Values of transverse speed of sound and Young's modulus for a set of crystals that contain sulfur

The table lists transverse speed of sound and Young's modulus for 20 crystals that contain sulfur. I calculated every value with PET-OMat-S, running UPET 0.3.1.

```
crystal              transverse speed of sound (km/s)  Young's modulus (GPa)
LiFeS2 (C2/m)                                    2.98                   86.6
NaCrSeS (R3m)                                    2.81                   78.0
LiCrSeS (Cm)                                     2.74                   77.6
MgMnS2 (P-4m2)                                   2.66                   50.6
Rb2Li2SeS (Pmm2)                                 2.14                   35.9
NiGeTeS (R3m)                                    2.13                   76.1
Na2LiBi3S6 (C2/m)                                2.11                   57.8
Zn2Cd2TeSeS2 (Amm2)                              2.04                   54.2
Zn2HgSe2S (I-4m2)                                2.01                   62.3
AlHgSbS (R3m)                                    1.98                   55.4
MgHgS2 (I-42d)                                   1.93                   48.2
In8Ge2Sb4SeS (Amm2)                              1.88                   47.3
Cd4Te2SeS (C2/m)                                 1.83                   58.4
Cd6TeSeS4 (P3m1)                                 1.78                   42.1
Cd12TeSe9S2 (Cm)                                 1.72                   41.5
Na3SbSe2S2 (Fmm2)                                1.62                   22.4
ZnPbSeS (R3m)                                    1.53                   37.5
Hg2SeS (I-42d)                                   1.45                   41.8
AgSbS2 (R3m)                                     1.41                   28.2
CdPbSeS (Cm)                                     1.01                   16.6
```

Broadly speaking, a crystal with a higher Young's modulus also has a higher transverse speed of sound, but the pattern is not strict. Cd4Te2SeS doesn't follow this. Its Young's modulus is higher than that of Rb2Li2SeS (58.4 GPa against 35.9 GPa), yet its transverse speed of sound, 1.83 km/s, is lower than the 2.14 km/s of Rb2Li2SeS. Looking at Young's modulus, LiFeS2 comes out highest at 86.6 GPa and CdPbSeS lowest at 16.6 GPa. The 4 crystals that contain lithium have a mean Young's modulus of 64.5 GPa, and the others one of 47.5 GPa.